### Point defects in crystals that contain phosphorus: distance to the site's neighbours and change in volume per atom

The table below lists the calculated distance to the site's neighbours and change in volume per atom of 8 point defects in crystals that contain phosphorus. All values were obtained with PBEsol in VASP 6.6.1.

```
crystal  crystal structure                      defect  mean distance to neighbours (Å)  change in volume (%)
Mo2As3P                 Cm  Sn-doped, cell of 36 atoms                             2.70                  1.81
Al5As4P              I-4m2  Pb-doped, cell of 50 atoms                             2.75                  1.59
ZnGeP2               I-42d                      25% Au                             2.38                  0.86
Al3AsP2               P3m1  Si-doped, cell of 24 atoms                             2.43                  0.06
YCuAsP              P4/nmm                      25% Pb                             2.92                  3.85
AlP            zinc blende  As-doped, cell of 32 atoms                             2.44                  0.69
Al3GaP4                 Cc                     6.25% C                             2.02                 -3.10
In3SbP2               P3m1  Te-doped, cell of 24 atoms                             2.87                  1.02
```

Broadly speaking, change in volume per atom and distance to the site's neighbours increase together in this table. One departure from the rule concerns Sn-doped Mo2As3P and Te-doped In3SbP2. Although Sn-doped Mo2As3P has the larger change in volume per atom (1.81 %, compared with 1.02 %), its distance to the site's neighbours of 2.70 Å is smaller than the 2.87 Å of Te-doped In3SbP2. The largest distance to the site's neighbours in the table belongs to YCuAsP with 25% Pb (2.92 Å), the smallest to Al3GaP4 with 6.25% C (2.02 Å).